**Calculated formation energy, density and volume per atom of crystals that contain germanium**

The table lists the formation energy, density and volume per atom of 11 crystals that contain germanium, calculated with r2SCAN in the unnamed code.

| crystal | formation energy (eV/atom) | density (g/cm³) | volume per atom (Å³) |
|---|---|---|---|
| GeSnC4 (P3m1) | 1.13 | 5.82 | 11.379 |
| Si3Ge2C7 (Cm) | 0.57 | 3.83 | 11.325 |
| SiGe (NiAs type) | 0.47 | 4.70 | 17.799 |
| Si2Ge3Pb (Cm) | 0.16 | 5.48 | 24.317 |
| Tl2GeTe (I-42d) | 0.04 | 7.17 | 35.251 |
| Si5Ge (Amm2) | 0.02 | 2.87 | 20.537 |
| TaV2MoGe2 (P4mm) | -0.29 | 9.77 | 14.845 |
| MgGeAsN (P3m1) | -0.44 | 4.30 | 17.948 |
| ZrTi3Si4Ge4 (C222) | -0.44 | 5.68 | 15.533 |
| Ni7IrSi6Ge2 (Pm) | -0.45 | 7.57 | 12.578 |
| Sc2Ge2O7 (C2/m) | -2.77 | 4.20 | 12.468 |

The smallest volume per atom, 11.325 Å³, belongs to Si3Ge2C7, and the largest, 35.251 Å³, to Tl2GeTe. Across the table, the formation energy varies without evident dependence on the volume per atom. The volume per atom is 12.578 Å³ for Ni7IrSi6Ge2 and 12.468 Å³ for Sc2Ge2O7, nearly equal, whereas the formation energy is clearly different at -0.45 eV/atom and -2.77 eV/atom respectively.